**A table of formation energy, volume per atom and density for crystals that contain carbon**

We computed the formation energy, volume per atom and density of 9 crystals that contain carbon with PBEsol in VASP 6.6.1. The values are listed below. The mean atomic mass comes straight from the formula. It is not an output of the calculations.

```
crystal	mean atomic mass (u)	formation energy (eV/atom)	volume per atom (Å³)	density (g/cm³)
BeB12C2 (R-3m)	10.85	-0.036	7.4	2.4
Si6GeC5 (R3)	25.10	0.022	11.8	3.5
Zr2CN4 (P-3m1)	35.78	-1.217	12.4	4.8
Hf2CO6 (C222)	51.66	-2.554	17.5	4.9
Ti2NbC3 (Immm)	37.45	-0.862	10.3	6.0
YNbCS (R3m)	56.47	-1.080	15.4	6.1
Ti2Fe4SnC (P4/mmm)	56.23	0.136	11.4	8.2
Ru2CO (P-6m2)	57.54	0.166	10.0	9.5
W2C (P-31m)	126.56	-0.071	12.4	17.0
```

Which crystal has the largest volume per atom? It is Hf2CO6, at 17.5 Å³. The smallest belongs to BeB12C2, at 7.4 Å³. The formation energy and the volume per atom tend to move in opposite directions in this table. A crystal with a higher formation energy will most often have a smaller volume per atom. A few may break the pattern.

Here is a case that breaks the rule. Si6GeC5 has a formation energy of 0.022 eV/atom, Ti2NbC3 one of −0.862 eV/atom. So the formation energy is higher for Si6GeC5. Its volume per atom is 11.8 Å³, though, and that is larger than 10.3 Å³ for Ti2NbC3. Ti2Fe4SnC and BeB12C2 likewise go against the tendency. With 0.136 eV/atom, Ti2Fe4SnC has a higher formation energy than BeB12C2, which has −0.036 eV/atom. But the volume per atom of Ti2Fe4SnC is larger: 11.4 Å³, compared with 7.4 Å³ for BeB12C2.